The maximum zone-centre phonon frequency without LO shift, formation energy and mean nearest-neighbour distance of 16 crystals that contain vanadium are shown below. They were computed with UPET 0.3.1 at the PET-OMat-S level. Unlike the other values, the mean atomic mass follows directly from the formula.

| crystal | max. phonon at Γ, no LO shift (cm⁻¹) | formation energy (eV/atom) | mean nearest-neighbour distance (Å) | mean atomic mass (u) |
|---|---|---|---|---|
| VSi4C5 (P3m1) | 859 | −0.1226 | 1.900 | 22 |
| VSiSnC (P3m1) | 803 | 0.7466 | 2.086 | 52 |
| HfVCr4C4 (C2/m) | 710 | −0.2399 | 1.993 | 49 |
| VCr5C4 (P-3m1) | 654 | −0.0491 | 1.965 | 36 |
| VMoN2 (P-3m1) | 610 | −0.8112 | 2.101 | 44 |
| VC (Cmcm) | 582 | −0.0530 | 2.031 | 31 |
| NbVSiN (R3m) | 562 | −0.6300 | 2.215 | 46 |
| TaVN (P4/nmm) | 556 | −0.8870 | 2.128 | 82 |
| HfVN2 (P4/mmm) | 535 | −1.3763 | 2.184 | 64 |
| HfVSi2 (Pmn2_1) | 436 | −0.5901 | 2.503 | 71 |
| V3S2 (R32) | 412 | −0.4666 | 2.310 | 43 |
| VPdSi (P-62m) | 380 | −0.4796 | 2.477 | 62 |
| VAl (WC type) | 356 | −0.1430 | 2.724 | 39 |
| VFe5Co4 (P4/mmm) | 285 | −0.0612 | 2.462 | 57 |
| Nb2VSn (Ama2) | 225 | −0.1031 | 2.648 | 89 |
| ScZr2V (Pmm2) | 216 | 0.2208 | 3.012 | 70 |

The lowest maximum zone-centre phonon frequency without LO shift is found for ScZr2V, with 216 cm⁻¹. The highest is found for VSi4C5, with 859 cm⁻¹. The table shows a tendency. The larger the mean nearest-neighbour distance, the lower the maximum zone-centre phonon frequency without LO shift, in most cases.

The tendency does not hold for VSiSnC and VCr5C4. The mean nearest-neighbour distance of VSiSnC is larger: 2.086 Å against 1.965 Å. But its maximum zone-centre phonon frequency without LO shift is higher: 803 cm⁻¹ against 654 cm⁻¹. The mean nearest-neighbour distance of HfVSi2, 2.503 Å, is larger than the 2.462 Å of VFe5Co4. Even so, the maximum zone-centre phonon frequency without LO shift of HfVSi2 is higher, at 436 cm⁻¹ compared with 285 cm⁻¹ for VFe5Co4. This is also an exception. Averaged over the 5 crystals that contain carbon, the maximum zone-centre phonon frequency without LO shift is 722 cm⁻¹. Averaged over the others, it is 416 cm⁻¹.

Whether all of these crystals can be made is not shown by such calculations. Some of them exist only on paper.